Here are the formation energy, volume per atom and net spin moment per atom outside the frozen 4f shells of 11 crystals that contain potassium, as obtained from PBE+U calculations with VASP 6.6.1. Unlike the other columns, the mean atomic mass comes from the formula, not from the calculations. Whether every one of these crystals can actually be made is not something these calculations tell you. Some are known only on paper.

```
crystal               formation energy (eV/atom)  volume per atom (Å³)  mean atomic mass (u)  net moment per atom, without frozen 4f (μB)
K2Tb2Mn2O7 (P-3m1)                        -2.225                 21.21                    48                                         0.61
KTbCo2F8 (I422)                           -3.137                 14.69                    39                                         0.50
KErMnO4 (P4/nmm)                          -2.611                 13.07                    46                                         0.43
KTmCoF6 (P321)                            -3.466                 16.55                    42                                         0.33
KHoCrO4 (P2_12_12_1)                      -2.695                 13.28                    46                                         0.29
KNdV3O8 (R-3)                             -2.519                 14.35                    36                                         0.23
K3HoV2O8 (P-3m1)                          -2.740                 17.09                    37                                         0.00
K3DyV2O8 (P-3m1)                          -2.736                 17.20                    36                                         0.00
K3NdV2O8 (P2_1/m)                         -2.711                 16.73                    35                                         0.00
K3TmV2O8 (P-3m1)                          -2.749                 16.90                    37                                         0.00
KNdVO4 (Pbcm)                             -2.923                 14.18                    43                                         0.00
```

The mean net spin moment per atom outside the frozen 4f shells is 0.04 μB among the 6 crystals that contain vanadium and 0.43 μB among the others. There is a tendency for the net spin moment per atom outside the frozen 4f shells to be larger where the mean atomic mass is higher. An exception to this is KHoCrO4 compared with KTbCo2F8. Its mean atomic mass is higher (46 u against 39 u), and still its net spin moment per atom outside the frozen 4f shells (0.29 μB) is smaller than that of KTbCo2F8 (0.50 μB).